### Calculated elastic constant C12, elastic constant C33 and longitudinal speed of sound of crystals of two elements

Please find below the elastic constant C12, elastic constant C33 and longitudinal speed of sound of 7 crystals of two elements, which I calculated with revPBE+D3(BJ) in CP2K.

```
crystal          C12 (GPa)  C33 (GPa)  longitudinal speed of sound (km/s)
BN (wurtzite)          131    1071.88                               16.16
LuB2 (P6/mmm)           42     373.17                                6.64
GaN (wurtzite)         122     372.60                                7.29
AlN (wurtzite)         138     367.46                               10.55
InN (wurtzite)         101     211.30                                5.35
ZnO (wurtzite)         114     200.68                                5.70
AlSb (wurtzite)         40     122.52                                4.76
```

There is a general tendency for the longitudinal speed of sound to be higher where the elastic constant C12 is higher. For AlN and BN the tendency is reversed. The elastic constant C12 is 138 GPa for AlN and 131 GPa for BN, while the longitudinal speed of sound is 10.55 km/s and 16.16 km/s, so that the longitudinal speed of sound of AlN is lower despite its higher elastic constant C12. For BN 131 GPa, AlN 138 GPa, GaN 122 GPa, InN 101 GPa, in which one element is replaced by the next one down its group, the elastic constant C12 follows no consistent direction.